# Table of density and volume per atom for crystals that contain mercury

The table lists the density and volume per atom of 12 crystals that contain mercury, calculated with PBEsol in Quantum ESPRESSO 7.5.

| crystal | structure | density (g/cm³) | volume per atom (Å³) |
|---|---|---|---|
| MgCdHg2Te4 | Pc | 6.34 | 34.335 |
| Hg6Te5Se | Cm | 7.88 | 33.739 |
| HgSnSe2 | P-4m2 | 6.05 | 32.753 |
| Hg5Te3Se2 | I-4m2 | 7.91 | 32.393 |
| In2HgSe4 | I-4 | 6.30 | 28.074 |
| TlHg | CsCl type | 12.80 | 26.265 |
| Hg5SeS4 | I-4m2 | 7.69 | 26.128 |
| Cd2HgS3 | Cmc2_1 | 5.77 | 25.035 |
| Hg3Sb | Pmmm | 12.34 | 24.334 |
| Mg4HgS5 | R3m | 3.29 | 23.095 |
| HgPbO2 | R-3m | 8.96 | 20.375 |
| MgHgO2 | Pmmn | 8.66 | 12.316 |

Of these crystals, TlHg has the highest density, at 12.80 g/cm³, and Mg4HgS5 the lowest density, at 3.29 g/cm³. Across these crystals, volume per atom and density vary without a clear connection. The density of a crystal is its mean atomic mass over its volume per atom. For mass in u and volume in Å³, the factor 1.6605 converts the ratio to g/cm³.